The table holds 11 crystals that contain sulfur. It lists their effective electron mass and band gap. GPAW 26.7.0 was used to compute these with r2SCAN+D3(BJ). The crystal structures were relaxed beforehand with PBE. Calculations of this kind do not show whether all of these crystals can be made. Some exist only on paper.

| crystal | structure | electron mass (mₑ) | band gap (eV) |
|---|---|---|---|
| Na3PS4 | P-42_1c | 0.64 | 2.6 |
| BaMgS2 | R-3m | 0.45 | 2.3 |
| Na3SbS4 | P-42_1c | 0.91 | 2.3 |
| Na6SbPS8 | P-4 | 0.65 | 2.2 |
| CsCu3S2 | P-3m1 | 0.47 | 1.9 |
| Zn2BeTeS2 | Imm2 | 0.24 | 1.8 |
| MgZn2TeS2 | Imm2 | 0.19 | 1.6 |
| Al2CS | R3m | 0.33 | 1.3 |
| Zn2CdHgS4 | P3m1 | 0.14 | 1.1 |
| CaZn2TeS2 | Imm2 | 0.23 | 1.0 |
| Zn2CdTeS2 | Imm2 | 0.14 | 1.0 |

The band gap mostly grows with the effective electron mass. A few crystals may break this pattern. An exception: Na3SbS4 has an effective electron mass of 0.91 mₑ, above the 0.64 mₑ of Na3PS4. Its band gap, 2.3 eV, is smaller than the 2.6 eV of Na3PS4. The mean effective electron mass is 0.73 mₑ for the 3 crystals that contain sodium. It is 0.27 mₑ for the others.